For 13 films that contain sulfur, mean nearest-neighbour distance, minimum direct gap and ionisation energy were calculated with PBE, using VASP 6.6.1. The results are tabulated below.

| crystal | crystal structure | film | mean nearest-neighbour distance (Å) | minimum direct gap (eV) | ionisation energy (eV) |
|---|---|---|---|---|---|
| InCuSeS(010) | Cc | 4.1 Å | 2.361 | 1.33 | 5.4 |
| Zn4SeS3(10-10) | – | 13 Å, Se at the surface | 2.348 | 1.72 | 5.5 |
| Cd2TeS(11-20) | – | 8 Å, Te at the surface | 2.607 | 1.83 | 5.7 |
| CdSO4(100) | Pmn2_1 | 9.9 Å | 1.620 | 3.01 | 7.6 |
| ReMoTe2S2(110) | Imm2 | 10.2 Å | 2.475 | 0.33 | 4.6 |
| PbS(001) | rock salt | 8.8 Å | 2.897 | 0.99 | 4.5 |
| MoSBr(001) | F-43m | 5.0 Å | 2.462 | 0.24 | 4.8 |
| Pb5SeS4(100) | Immm | 4.3 Å | 2.748 | 1.78 | 4.8 |
| ScAgS2(11-20) | R3m | 3.8 Å | 2.453 | 2.06 | 5.9 |
| NaS(11-20) | P6_3/mmc | 9.0 Å | 2.470 | 1.42 | 4.1 |
| MgZn3Te2S2(11-20) | P3m1 | 8.3 Å | 2.440 | 1.97 | 5.5 |
| MgS(10-10) | P6_3mc | 10.5 Å | 2.378 | 0.34 | 4.3 |
| Pb3SeS2(110) | I4/mmm | 9.1 Å | 2.943 | 0.87 | 4.5 |

The table shows a tendency for ionisation energy to follow minimum direct gap. Crystals with a larger minimum direct gap mostly have a higher ionisation energy. NaS(11-20) and MoSBr(001) break the pattern. Minimum direct gap: 1.42 eV for NaS(11-20), 0.24 eV for MoSBr(001). Ionisation energy: 4.1 eV for NaS(11-20), 4.8 eV for MoSBr(001), so the ionisation energy of NaS(11-20) is lower. Of all entries, CdSO4(100) shows the largest minimum direct gap (3.01 eV) and MoSBr(001) the smallest (0.24 eV).